**Calculated change in volume per atom and distance to the site's neighbours of point defects in crystals that contain cadmium**

These are calculated values, not measured ones: change in volume per atom and distance to the site's neighbours for 9 point defects in crystals that contain cadmium, computed with PBEsol using Quantum ESPRESSO.

| crystal | crystal structure | defect | change in volume (%) | mean distance to neighbours (Å) |
|---|---|---|---|---|
| Cd4Te3Se | R3m | 25% In | 4.5 | 2.8466 |
| CaCd2C3N6 | C2/m | 8.33% O | 2.7 | 1.2153 |
| TiCdNi | P-62m | 16.7% Au | 2.4 | 2.8003 |
| CdHgSeS | P3m1 | I-doped, cell of 36 atoms | 2.2 | 2.9984 |
| Al8CdCu3 | Cmmm | Au-doped, cell of 24 atoms | 1.8 | 2.5871 |
| KCdSb | P4/nmm | In-doped, cell of 24 atoms | 1.7 | 2.9546 |
| CdO | zinc blende | 12.5% Y | 1.5 | 2.1479 |
| CdSnSbP | R3m | Se-doped, cell of 28 atoms | 1.4 | 2.7200 |
| Li2CdPd | Heusler | 25% In | 0.0 | 2.6904 |

The extremes of the distance to the site's neighbours are I-doped CdHgSeS at 2.9984 Å and CaCd2C3N6 with 8.33% O at 1.2153 Å. Sorting by change in volume per atom does not put the distance to the site's neighbours in any recognizable order.